# Calculated lattice parameter a and density of crystals of space group I4/mmm that contain carbon

This table gives the lattice parameter a and density of 9 crystals of space group I4/mmm that contain carbon as calculated with PBE in the unnamed plane-wave code. The mean atomic mass is given for reference and is obtained from the formula alone.

```
crystal   a (Å)  density (g/cm³)  mean atomic mass (u)
HfTa2C3   3.203            13.75                    96
Hf3CN2    3.235            13.22                    96
Pt2BC2    3.262            13.17                    85
Hf2TiCN2  3.158            10.81                    74
LuNi2B2C  3.471             8.51                    54
LaC2      3.951             5.27                    54
SrC2      4.123             3.20                    37
Ge2BC2    3.566             4.78                    36
Ga2BC2    3.315             5.15                    35
```

The highest density in this set belongs to HfTa2C3 (13.75 g/cm³) and the lowest to SrC2 (3.20 g/cm³). In most pairs of crystals, the one with the higher density also has the higher mean atomic mass. Ga2BC2 and SrC2 go against this tendency: Ga2BC2 has the higher density (5.15 g/cm³ against 3.20 g/cm³), yet its mean atomic mass is lower, 35 u against 37 u. Density is the mean atomic mass divided by the volume per atom. For SrC2 the heavier atoms are outweighed by the larger volume, 19.284 Å³ compared with 11.242 Å³ for Ga2BC2, so SrC2 ends up less dense. If only the 3 crystals that contain hafnium are taken, the mean density is 12.59 g/cm³. For the crystals that remain it is 6.68 g/cm³.